Calculated density and volume per atom of crystals of two elements

Listed are 15 crystals of two elements together with their density and volume per atom. The numbers come from calculations with PBE, run in VASP. Keep in mind that the mean atomic mass is simply worked out from the formula and is not an output of the calculations.

| crystal | structure | density (g/cm³) | volume per atom (Å³) | mean atomic mass (u) |
|---|---|---|---|---|
| BeAl6 | Cmmm | 2.4 | 16.9 | 24.41 |
| RbAs2 | Cmcm | 1.9 | 69.8 | 78.44 |
| Be3C | Fm-3m | 2.1 | 7.7 | 9.76 |
| SnH2 | P2/m | 5.1 | 13.2 | 40.24 |
| MgAs3 | Cu3Au type | 5.3 | 19.5 | 62.27 |
| Bi2Te | P6/mmm | 5.7 | 53.1 | 181.85 |
| Be16H | P2/m | 1.8 | 7.7 | 8.54 |
| Ga3Cl | I4/mmm | 4.4 | 23.0 | 61.15 |
| Na3H | Cu3Au type | 1.1 | 25.6 | 17.49 |
| RbIr | Cmcm | 6.6 | 34.8 | 138.84 |
| Si2Bi | Cmcm | 6.2 | 23.8 | 88.38 |
| BiTe3 | Cu3Au type | 8.4 | 29.3 | 147.94 |
| MoGe | rock salt | 9.1 | 15.4 | 84.29 |
| W2S | antifluorite | 14.1 | 15.7 | 133.25 |
| CaSc2 | rutile | 2.0 | 35.4 | 43.33 |

At 14.1 g/cm³, W2S tops the table in density, while Na3H sits at the bottom with 1.1 g/cm³. Looking down the table, you will see that a higher density mostly comes with a higher mean atomic mass, although not in every case. RbAs2 runs against this trend. Its mean atomic mass is higher than that of SnH2 (78.44 u against 40.24 u), yet its density is lower (1.9 g/cm³ against 5.1 g/cm³). For RbAs2 against SnH2, the heavier atoms are outweighed by the larger volume per atom: 69.8 Å³ for RbAs2 and 13.2 Å³ for SnH2. Since density is mean atomic mass divided by volume per atom, RbAs2 is the less dense crystal. For the 3 entries that contain beryllium, the density averages 2.1 g/cm³. For all other entries the average is 5.8 g/cm³. Expect measured densities to be a little higher: PBE tends to give volumes slightly larger than measured.